For 16 crystals of three elements, the minimum direct gaps were calculated with PBE. The calculations were performed with GPAW, and the results are collected in the table. All calculations were performed on structures previously relaxed with PBE+D3(BJ). The mean atomic mass is not a calculated quantity. It follows directly from the chemical formula.

| crystal | mean atomic mass (u) | minimum direct gap (eV) |
|---|---|---|
| ZrHf3Se8 (P2/m) | 104.9 | 0.395 |
| HfTiS4 (P-3m1) | 59.1 | 0.411 |
| MoTeSe (P3m1) | 100.8 | 0.708 |
| ZrSn3Se8 (P-3m1) | 89.9 | 0.762 |
| Hf2SnSe6 (P-3m1) | 105.5 | 0.967 |
| ZrHf2Se6 (P-3m1) | 102.4 | 1.030 |
| MoTeS (Cm) | 85.2 | 1.131 |
| Mo4SeS7 (Pm) | 57.3 | 1.308 |
| YBiO3 (Pmm2) | 69.2 | 1.731 |
| NbSbF8 (Cmmm) | 36.7 | 2.024 |
| HfBrN (Pmmn) | 90.8 | 2.107 |
| AlBN2 (P-6m2) | 16.5 | 2.347 |
| MgPbO2 (P4mm) | 65.9 | 2.370 |
| AlB5N6 (P-6m2) | 13.8 | 2.553 |
| MgIBr (P3m1) | 77.0 | 3.217 |
| LiH2N (P4_2/ncm) | 5.7 | 3.521 |

The minimum direct gaps and mean atomic masses in the table are broadly anticorrelated: crystals with a larger minimum direct gap mostly show a lower mean atomic mass. One deviation from the trend is found when HfBrN is compared with HfTiS4: with a larger minimum direct gap (2.107 eV against 0.411 eV), HfBrN nevertheless has a mean atomic mass that is higher (90.8 u against 59.1 u). For AlBN2 and MgPbO2, nearly identical minimum direct gaps (2.347 eV vs 2.370 eV) are accompanied by distinctly different mean atomic masses (16.5 u vs 65.9 u).